The table below lists the electron affinity, band gap and ionisation energy of 9 single layers, all calculated with PBEsol+D3(BJ) in VASP. The calculations start from structures that had already been relaxed with PBE+D3(BJ).

```
crystal	electron affinity (eV)	band gap (eV)	ionisation energy (eV)
SnS2	5.24	1.497	6.739
InSe	4.42	1.615	6.030
Bi2Te3	4.40	1.004	5.403
BiSbTe3	4.39	0.760	5.146
P	4.23	0.697	4.931
BiI3	3.99	2.506	6.492
GaSe	3.91	1.969	5.876
As	3.89	0.255	4.141
AlOF	2.27	5.722	7.989
```

The band gap spans from 0.255 eV for As to 5.722 eV for AlOF. The ionisation energy and the band gap mostly rise together here. Not every pair fits. SnS2 has an ionisation energy of 6.739 eV and GaSe one of 5.876 eV, so the ionisation energy of SnS2 is higher, but the band gap of SnS2 is smaller: 1.497 eV, compared with 1.969 eV for GaSe.